For 6 crystals of space group I-4, this entry gives mean nearest-neighbour distance and maximum zone-centre phonon frequency without LO shift as obtained from PET-OMat-S calculations in UPET.

| crystal | mean nearest-neighbour distance (Å) | max. phonon at Γ, no LO shift (cm⁻¹) |
|---|---|---|
| Si2GeSnN4 | 1.94 | 923.59 |
| AlGaCu2S4 | 2.29 | 418.90 |
| NaGa2AgTe4 | 2.73 | 195.09 |
| In2AgAuS4 | 2.52 | 293.77 |
| Si5GeN8 | 1.76 | 920.75 |
| VPO4 | 1.61 | 992.17 |

Crystals with a higher maximum zone-centre phonon frequency without LO shift tend to have a smaller mean nearest-neighbour distance. Compared with Si5GeN8, Si2GeSnN4 has a higher maximum zone-centre phonon frequency without LO shift, 923.59 cm⁻¹ against 920.75 cm⁻¹. Even so, its mean nearest-neighbour distance of 1.94 Å is larger than that of Si5GeN8, 1.76 Å. NaGa2AgTe4 shows the largest mean nearest-neighbour distance in the table (2.73 Å), while VPO4 shows the smallest (1.61 Å).